Below are 8 crystals that contain terbium with their net spin moment per atom outside the frozen 4f shells and band gap on the k-point mesh. The values come from calculations with r2SCAN, run in VASP. All calculations start from structures relaxed with PBE+U. A gap below 0.1 eV counts as zero. The mean atomic mass comes from the chemical formula, not from the calculations.

| crystal | structure | net moment per atom, without frozen 4f (μB) | gap on the k-point mesh (eV) | mean atomic mass (u) |
|---|---|---|---|---|
| CaTb3Mn4O12 | Pm | 0.75 | 0.0 | 46.4 |
| BaTb2Co2O7 | C2/m | 0.33 | 0.0 | 57.1 |
| TbCo4Ni3O12 | Im-3 | 0.54 | 0.0 | 38.1 |
| TbCr3PbO7 | Cmm2 | 0.75 | 0.0 | 52.8 |
| LiTbMn6O8 | R3 | 0.00 | 0.6 | 39.0 |
| TbVSeO6 | P-31c | 0.00 | 1.2 | 42.8 |
| TbFe3B4O12 | C2 | 0.25 | 1.6 | 28.1 |
| TbCrO3 | Pnma | 0.00 | 2.4 | 51.8 |

Where the band gap on the k-point mesh is larger, the net spin moment per atom outside the frozen 4f shells is mostly smaller. TbFe3B4O12 and LiTbMn6O8 go against this. The band gap on the k-point mesh of TbFe3B4O12 is larger, 1.6 eV against 0.6 eV. Yet its net spin moment per atom outside the frozen 4f shells is larger, 0.25 μB against 0.00 μB.